For 11 crystals that contain sulfur, the following table gives the degree of spin polarisation near the Fermi level, maximum atomic spin moment and density of states near the Fermi level. These values come from calculations with r2SCAN, carried out in the unnamed code. It should be kept in mind that the geometries come from a prior relaxation with PBEsol.

\begin{tabular}{lrrrr}
\hline
crystal & structure & degree of spin polarisation (\%) & max. spin moment of an atom (μB) & DOS within 0.2 eV of the Fermi level (states/eV per atom) \\
\hline
GdS & rock salt & 19.40 & 7.0 & 0.51 \\
ZnCoPb2S4 & P4/mmm & 74.23 & 1.7 & 0.39 \\
VIn2CS & P-6m2 & 53.20 & 0.9 & 0.45 \\
SrRuS3 & Imma & 83.63 & 1.1 & 0.49 \\
Hf2TiS6 & Immm & 61.18 & 0.2 & 0.36 \\
VTl2CS & P-6m2 & 43.08 & 1.0 & 0.17 \\
Na2VCS & P-6m2 & 35.56 & 1.0 & 0.55 \\
CaFeSO & P6\_3mc & 100.00 & 3.1 & 0.45 \\
TiCr2S4 & C2/m & 41.51 & 2.7 & 0.41 \\
MnCu2SnS4 & I-42m & 35.85 & 4.0 & 0.06 \\
Rb2VCS & P-6m2 & 56.35 & 1.2 & 0.58 \\
\hline
\end{tabular}

Of all the crystals in the table, Rb2VCS has the highest density of states near the Fermi level, at 0.58 states/eV per atom, whereas MnCu2SnS4 has the lowest density of states near the Fermi level, at 0.06 states/eV per atom. No clear trend emerges when the degree of spin polarisation near the Fermi level is set against the density of states near the Fermi level for the crystals listed here.